I ran PBE calculations in GPAW for 10 crystals of space group I4/m, and the table gives the maximum atomic spin moments that came out of them. The mean atomic mass is not a result of the calculations. It follows from the formula.

```json
[
  {"crystal": "CrAu4", "max. spin moment of an atom (μB)": 3.348, "mean atomic mass (u)": 167.98},
  {"crystal": "Sr2CoIrO6", "max. spin moment of an atom (μB)": 2.777, "mean atomic mass (u)": 52.24},
  {"crystal": "Na4IrO4", "max. spin moment of an atom (μB)": 1.640, "mean atomic mass (u)": 38.69},
  {"crystal": "Sr2NiMoO6", "max. spin moment of an atom (μB)": 1.599, "mean atomic mass (u)": 42.59},
  {"crystal": "Na4RhO4", "max. spin moment of an atom (μB)": 1.596, "mean atomic mass (u)": 28.76},
  {"crystal": "Sr2NiTeO6", "max. spin moment of an atom (μB)": 1.594, "mean atomic mass (u)": 45.75},
  {"crystal": "Sr2ZrRuO6", "max. spin moment of an atom (μB)": 1.412, "mean atomic mass (u)": 46.35},
  {"crystal": "Sr2HfRuO6", "max. spin moment of an atom (μB)": 1.405, "mean atomic mass (u)": 55.08},
  {"crystal": "Sr2TiRuO6", "max. spin moment of an atom (μB)": 1.376, "mean atomic mass (u)": 42.02},
  {"crystal": "Sr2TiMoS6", "max. spin moment of an atom (μB)": 0.731, "mean atomic mass (u)": 51.14}
]
```

The largest maximum atomic spin moment in the table belongs to CrAu4, at 3.348 μB, and the smallest to Sr2TiMoS6, at 0.731 μB. In this table I see no clear relation between the maximum atomic spin moment and the mean atomic mass. The series Sr2TiRuO6 1.376 μB, Sr2ZrRuO6 1.412 μB, Sr2HfRuO6 1.405 μB differs in a single element, taken from successive rows of one group, yet the maximum atomic spin moment does not move steadily one way.